Calculated surface energy, minimum direct gap and ionisation energy of films that contain hydrogen

What follows is a table of 17 films that contain hydrogen with their surface energy, minimum direct gap and ionisation energy, each value calculated with PBEsol in VASP.

\begin{tabular}{lrrrrr}
\hline
crystal & crystal structure & film & surface energy (J/m²) & minimum direct gap (eV) & ionisation energy (eV) \\
\hline
Mg3H2Cl4(100) & I4/mmm & 7.3 Å & 0.14 & 4.397 & 7.4 \\
LiAlH4(110) & P-43m & 8.5 Å & 0.23 & 3.949 & 6.6 \\
LiTeH(110) & Pmc2\_1 & 3.7 Å & 0.18 & 3.221 & 5.3 \\
Li2HCl(11-20) & R-3m & 8.3 Å & 0.35 & 3.448 & 5.2 \\
LaAlH6(11-20) & R-3m & 9.7 Å & 0.56 & 2.597 & 5.2 \\
Mg2OsH6(111) & Fm-3m & 7.6 Å & 0.55 & 3.146 & 5.2 \\
YbH2(110) & Pnma & 8.9 Å & 0.99 & 2.897 & 4.8 \\
K2PtH4(100) & I4/mmm & 5.7 Å & 0.23 & 3.075 & 4.8 \\
K2HBrO(100) & P2\_1/m & 6.3 Å & 0.19 & 3.329 & 4.5 \\
Na2HF(110) & P4/mmm & 7.0 Å & 0.25 & 3.925 & 4.5 \\
CuH(10-10) & wurtzite & 9.8 Å & 0.57 & 1.107 & 4.4 \\
SrCaOsH6(110) & F-43m & 10.4 Å & 0.76 & 2.058 & 4.0 \\
Ba2PtH6(110) & Cmce & 8.2 Å & 0.55 & 2.069 & 3.8 \\
BaH2(010) & Pnma & 8.2 Å & 0.52 & 2.612 & 3.6 \\
Sr2PH(11-20) & P3m1 & 6.6 Å & 0.65 & 1.070 & 3.2 \\
Cs3HF2(001) & Immm & 12.8 Å & 0.26 & 3.176 & 3.2 \\
Sr2MgH6(10-10) & P-3m1 & 4.7 Å & 0.80 & 1.215 & 2.4 \\
\hline
\end{tabular}

The minimum direct gap and the surface energy broadly run against each other here, so that a larger minimum direct gap usually comes with a lower surface energy. An example that does not follow the pattern is YbH2(110), whose minimum direct gap of 2.897 eV exceeds the 1.107 eV of CuH(10-10), while the surface energy of YbH2(110) (0.99 J/m²) is higher than that of CuH(10-10) (0.57 J/m²). Li2HCl(11-20) is likewise out of line when set next to K2PtH4(100). It has the larger minimum direct gap of the two (3.448 eV, against 3.075 eV for K2PtH4(100)), while its surface energy of 0.35 J/m² is higher than the 0.23 J/m² found for K2PtH4(100). No crystal in the table has a minimum direct gap above that of Mg3H2Cl4(100), which is 4.397 eV, or below that of Sr2PH(11-20), which is 1.070 eV. Averaged over the 3 crystals that contain strontium, the minimum direct gap is 1.448 eV, compared with 3.068 eV for the rest.